For 15 crystals that contain copper, the table reports the elastic constant C13 and maximum zone-centre phonon frequency without LO shift as calculated with LDA in SIESTA.

| crystal | C13 (GPa) | max. phonon at Γ, no LO shift (cm⁻¹) |
|---|---|---|
| TlCuTe2 (I-42d) | 42 | 200.8 |
| CuS (P4_2/mmc) | 90 | 371.9 |
| MgCu2SiS4 (I-42m) | 75 | 513.3 |
| SrHfCu10 (P6/mmm) | 107 | 358.8 |
| CuSe (P4_2/mmc) | 77 | 274.5 |
| Al2CuAsS2 (I-4m2) | 71 | 458.3 |
| NaCuSe (P4/nmm) | 37 | 203.8 |
| CuIr (P4/mmm) | 252 | 267.6 |
| Al2CuAsSe2 (I-4m2) | 64 | 406.9 |
| CuTeCN (P6_3mc) | 30 | 2156.5 |
| NaCuS (P4/nmm) | 44 | 284.8 |
| CdCu3S4 (P3m1) | 78 | 355.4 |
| CuAgI2 (P3m1) | 39 | 161.8 |
| In3Cu2 (P-3m1) | 61 | 190.6 |
| Al2CuAsTe2 (I-4m2) | 54 | 373.1 |

No clear pattern connects the maximum zone-centre phonon frequencies without LO shift in this table with the elastic constants C13.